The table below lists the surface energy and mean nearest-neighbour distance of 10 films with (001) faces that contain germanium, all calculated with SevenNet-0 in SevenNet 0.13.0.

```
crystal	crystal structure	film	surface energy (J/m²)	mean nearest-neighbour distance (Å)
Re2SiGe(001)	P2_1	9.7 Å	1.515	2.42
NiRuSiGe(001)	P2_1	4.7 Å	1.117	2.37
CoGe(001)	P2_13	6.9 Å	0.968	2.35
Fe2SiGe(001)	P2_1	13.8 Å	1.633	2.32
NbGe2(001)	I4/mmm	12.7 Å	0.702	2.80
NiGe(001)	Pnma	11.5 Å	0.962	2.38
Ta2NbGe6(001)	C222	13.6 Å	1.105	2.66
TiSiGe(001)	P2/c	9.0 Å	0.936	2.55
Ge2SnO6(001)	C2/c	8.0 Å	1.300	1.82
PdGe(001)	Pnma	12.4 Å	0.782	2.53
```

As a rule, though not without exceptions, a larger mean nearest-neighbour distance goes together with a lower surface energy in this table. Re2SiGe(001) and CoGe(001) go against this tendency. Re2SiGe(001) has the larger mean nearest-neighbour distance (2.42 Å against 2.35 Å), yet its surface energy is higher: 1.515 J/m² against 0.968 J/m². The mean nearest-neighbour distance is largest for NbGe2(001), at 2.80 Å, and smallest for Ge2SnO6(001), at 1.82 Å.